### Calculated density of states near the Fermi level and defect formation energy of point defects in crystals that contain sulfur

In this exercise we examine 16 point defects in crystals that contain sulfur. The table reports their density of states near the Fermi level and defect formation energy, each calculated with rev-vdW-DF2 as implemented in CP2K.

| crystal | crystal structure | defect | DOS within 0.4 eV of the Fermi level (states/eV per atom) | defect formation energy (eV) |
|---|---|---|---|---|
| Ta2ReWS8 | Pmm2 | Ta vacancy (site 2 of 2), cell of 23 atoms | 0.5 | 7.222 |
| TiPtSe2S2 | P-3m1 | Ti vacancy, cell of 23 atoms | 0.3 | 6.072 |
| NbS2 | P6_3/mmc | Nb vacancy, cell of 23 atoms | 0.6 | 5.631 |
| TaWS4 | P-6m2 | Ta vacancy, cell of 23 atoms | 0.3 | 5.417 |
| NbW3Se7S | P3m1 | W-on-Se antisite (site 7 of 7), cell of 36 atoms | 0.3 | 4.841 |
| NbW2SnS8 | P-6m2 | S vacancy (site 1 of 4), cell of 35 atoms | 0.3 | 4.102 |
| HfWSe2S2 | P3m1 | Se vacancy (next to 3 W), cell of 23 atoms | 0.3 | 3.727 |
| NbWTe3S | P3m1 | W vacancy, cell of 23 atoms | 0.8 | 2.745 |
| Sn2TeSe2S | Pm | Sn vacancy (next to 1 S, 3 Se and 2 Te), cell of 23 atoms | 0.3 | 1.891 |
| Pt2TeSeS2 | P3m1 | Pt-on-Se antisite, cell of 24 atoms | 0.2 | 1.051 |
| TiPtS4 | P-3m1 | Pt interstitial, cell of 25 atoms | 0.4 | 0.993 |
| ZrSeS | P6_3mc | Se interstitial, cell of 25 atoms | 0.3 | 0.654 |
| NbWS4 | Pmma | W-on-Nb antisite, cell of 24 atoms | 0.4 | 0.651 |
| Pt4TeSe3S4 | Cm | S-on-Se antisite (site 3 of 3), cell of 24 atoms | 0.2 | -0.149 |
| TaS2 | P6_3/mmc | H interstitial, cell of 25 atoms | 0.5 | -0.494 |
| HfNbS4 | P-3m1 | Li interstitial, cell of 25 atoms | 0.4 | -1.780 |

The highest defect formation energy in the table belongs to the Ta vacancy in Ta2ReWS8 (7.222 eV), the lowest to the Li interstitial in HfNbS4 (-1.780 eV). For these crystals, knowing the density of states near the Fermi level tells us little about the defect formation energy. For the 7 crystals that contain tungsten, the mean defect formation energy amounts to 4.101 eV, compared with 1.541 eV for the remainder of the table.

We treat the defects as neutral and give their energies for the exchange of atoms with the pure elements.